### Minimum direct gaps for a set of crystals that contain oxygen

The minimum direct gaps shown below were computed for 13 crystals that contain oxygen using LDA in VASP. The crystal structures entering these calculations had been relaxed with PBE in a prior step. Note that the mean atomic mass is determined by the composition, not by the calculations.

\begin{tabular}{lrrr}
\hline
crystal & structure & mean atomic mass (u) & minimum direct gap (eV) \\
\hline
VAlCd4O8 & P2/m & 46.8 & 0.39 \\
K2TaSbO6 & P4/mmm & 47.7 & 1.01 \\
MgCr2O4 & Cmcm & 27.5 & 1.06 \\
HfGeO4 & Pmmn & 52.5 & 1.64 \\
LiLaTiO4 & P4/nmm & 36.8 & 2.32 \\
HfZn2O4 & spinel & 53.3 & 2.42 \\
SrLi2Ta2O7 & I4/mmm & 47.9 & 2.48 \\
ZrTi3O8 & P2 & 30.2 & 2.63 \\
Si3SnO8 & Fmm2 & 27.6 & 3.26 \\
Zr3HfO8 & Immm & 48.3 & 3.50 \\
LiTaO3 & R3c & 47.2 & 3.60 \\
La2O3 & Pbcn & 65.2 & 3.87 \\
ZrO2 & Pca2\_1 & 41.1 & 3.87 \\
\hline
\end{tabular}

Within this table, the minimum direct gap and the mean atomic mass show no clear relation to each other. For the 3 entries that contain zirconium, the mean minimum direct gap comes to 3.33 eV. The other entries average 2.21 eV.